Band gaps across crystals that contain silicon

We calculated the band gaps of 11 crystals that contain silicon with TPSS, using VASP, and collected the results in the table below. The geometries used here had been relaxed with LDA first. The mean atomic mass is not a calculated result. It follows from the formula.

```json
[
  {"crystal": "Si3Ge3N8", "structure": "Pm", "band gap (eV)": 3.50, "mean atomic mass (u)": 29.59},
  {"crystal": "ZrSiGeO6", "structure": "P2", "band gap (eV)": 5.06, "mean atomic mass (u)": 31.99},
  {"crystal": "SnSiO4", "structure": "I4_1md", "band gap (eV)": 2.83, "mean atomic mass (u)": 35.13},
  {"crystal": "Si2GeC", "structure": "Pmn2_1", "band gap (eV)": 0.00, "mean atomic mass (u)": 35.20},
  {"crystal": "In2Si2O7", "structure": "C2/m", "band gap (eV)": 3.33, "mean atomic mass (u)": 36.16},
  {"crystal": "Sc3Fe2Si3", "structure": "Cmcm", "band gap (eV)": 0.00, "mean atomic mass (u)": 41.35},
  {"crystal": "HfSi2N4", "structure": "Pm", "band gap (eV)": 2.56, "mean atomic mass (u)": 41.53},
  {"crystal": "WSiGeO6", "structure": "P2", "band gap (eV)": 0.80, "mean atomic mass (u)": 42.28},
  {"crystal": "Si14SnPb", "structure": "P-42m", "band gap (eV)": 0.00, "mean atomic mass (u)": 44.94},
  {"crystal": "Si3Pb3C2", "structure": "P3m1", "band gap (eV)": 0.00, "mean atomic mass (u)": 91.23},
  {"crystal": "PdPt2Si3", "structure": "P4mm", "band gap (eV)": 0.00, "mean atomic mass (u)": 96.81}
]
```

Averaged over the 4 crystals that contain oxygen, the band gap is 3.00 eV. For the others it is 0.87 eV. On the whole, the mean atomic mass drops as the band gap rises, though not in every case. HfSi2N4 and Si2GeC are an exception. HfSi2N4 has a larger band gap than Si2GeC (2.56 eV and 0.00 eV), but a higher mean atomic mass (41.53 u and 35.20 u).